The following table holds calculated change in volume per atom and density of states near the Fermi level for 17 point defects in crystals that contain indium. VASP was used with PBE for all of them.

```
crystal   crystal structure                                                             defect  change in volume (%)  DOS within 0.4 eV of the Fermi level (states/eV per atom)
AlInSbP                P3m1                                                             25% Mg                  −3.0                                                       0.15
ScInCu2             Heusler                                         Al-doped, cell of 32 atoms                  −1.2                                                       0.37
LaIn5Ir              P4/mmm                                         Al-doped, cell of 28 atoms                  −0.9                                                       0.39
In6Ni5Ag               Pmmm                                                           16.7% Cd                   0.0                                                       0.58
Nb6AlIn                Pm-3                                                           16.7% Ta                   0.1                                                       1.28
InAlSb2                Pmm2                                         Hf-doped, cell of 32 atoms                   0.2                                                       0.45
In2AsN                  R3m  O-doped, −2% biaxial strain in the (0001) plane, cell of 28 atoms                   0.2                                                       0.25
LaIn3            Cu3Au type                                                           8.33% Sb                   0.3                                                       0.52
Al5InAs6              P-3m1                                         Ge-doped, cell of 36 atoms                   0.4                                                       0.33
InTe              rock salt                                         Cl-doped, cell of 32 atoms                   0.5                                                       0.47
InAg                WC type                                         Au-doped, cell of 36 atoms                   0.8                                                       0.34
InCuAgPt               Pmmm                                                           12.5% Au                   0.8                                                       0.37
InPt5P               P4/mmm                                         Ge-doped, cell of 28 atoms                   0.9                                                       0.26
InCoO3             P6_3/mmc                                         Mg-doped, cell of 30 atoms                   1.4                                                       0.56
In2SbP                  R3m                                                              25% S                   2.1                                                       0.16
LuInCu2             Heusler                                                           12.5% Ag                   2.5                                                       0.36
Hf3InN4               Pm-3m                                          P-doped, cell of 32 atoms                   3.6                                                       0.28
```

No crystal in the table has a density of states near the Fermi level above that of Nb6AlIn with 16.7% Ta, which is 1.28 states/eV per atom. No crystal has one below that of AlInSbP with 25% Mg, which is 0.15 states/eV per atom. In this table the change in volume per atom and the density of states near the Fermi level show no clear relation. Take the 3 crystals that contain phosphorus. Their densities of states near the Fermi level average 0.19 states/eV per atom. The remaining crystals average 0.47 states/eV per atom.